The following table collects formation energies for 8 crystals that contain copper. These are calculated values, obtained with PBEsol using VASP 6.6.1. The mean atomic mass in the table is not a result of the calculations. It follows directly from the formula.

\begin{tabular}{lrrr}
\hline
crystal & structure & formation energy (eV/atom) & mean atomic mass (u) \\
\hline
In2CuSn3 & P6\_3/mmc & 0.034 & 108.22 \\
LiCdCu2 & P6\_3/mmc & 0.001 & 61.61 \\
Cu8Pt & I4/mmm & -0.062 & 78.16 \\
In3Cu2Au2Sn & P3m1 & -0.131 & 123.03 \\
CuAu5Sn6 & P-3m1 & -0.198 & 146.72 \\
CuAg3Sb4S8 & Pm & -0.226 & 70.67 \\
Zr3CuAu3Pb2 & P-62m & -0.246 & 149.17 \\
Al12CuAgIr2 & P3m1 & -0.273 & 54.98 \\
\hline
\end{tabular}

Of all the crystals listed, In2CuSn3 has the highest formation energy, at 0.034 eV/atom. The lowest formation energy belongs to Al12CuAgIr2, at −0.273 eV/atom. For these crystals the mean atomic mass does not follow the formation energy in any clear way.